Calculated electron affinity and minimum direct gap for films with (10-10) faces

In the following table, 12 films with (10-10) faces are compared by their electron affinity and minimum direct gap. These values come from calculations with HSE06@PBE in GPAW 26.7.0. The crystal structures used here had been relaxed beforehand with a different method, PBEsol.

\begin{tabular}{lrrrr}
\hline
crystal & crystal structure & film & electron affinity (eV) & minimum direct gap (eV) \\
\hline
Sr2MgH5Cl(10-10) & – & 9 Å, Cl at the surface & 1.4 & 3.3 \\
Li2HCl(10-10) & R-3m & 6.7 Å & 1.6 & 4.0 \\
MgO(10-10) & P6\_3/mmc & 9.1 Å & 1.9 & 4.6 \\
ZnTe(10-10) & wurtzite & 11.1 Å & 3.1 & 2.6 \\
ZnSe(10-10) & wurtzite & 3.4 Å & 3.1 & 3.3 \\
ZnS(10-10) & wurtzite & 16.4 Å & 3.3 & 3.5 \\
LiAgCl2(10-10) & R-3m & 4.3 Å & 3.4 & 3.0 \\
Ga3As2P(10-10) & P6\_3mc & 6.8 Å & 3.5 & 1.8 \\
Ga5InAs6(10-10) & P31m & 12.1 Å & 3.6 & 1.8 \\
Al2GaInO6(10-10) & P-3m1 & 11.0 Å & 3.9 & 3.3 \\
Si5S2O8(10-10) & – & 7 Å, S at the surface & 4.8 & 2.6 \\
CdS(10-10) & NiAs type & 9.9 Å & 4.8 & 1.4 \\
\hline
\end{tabular}

Crystals with a larger minimum direct gap mostly have a smaller electron affinity, although this is a tendency and not a strict rule. Al2GaInO6(10-10) and ZnTe(10-10) go against this tendency. Al2GaInO6(10-10) has the larger minimum direct gap of the two (3.3 eV against 2.6 eV), but its electron affinity (3.9 eV) is larger than that of ZnTe(10-10) (3.1 eV).

Likewise, MgO(10-10) does not follow the pattern when it is compared with Sr2MgH5Cl(10-10). With 4.6 eV for MgO(10-10) and 3.3 eV for Sr2MgH5Cl(10-10), MgO(10-10) has the larger minimum direct gap, but its electron affinity is larger (1.9 eV against 1.4 eV). The 3 crystals that contain sulfur have a mean electron affinity of 4.3 eV, while the others have a mean electron affinity of 2.8 eV.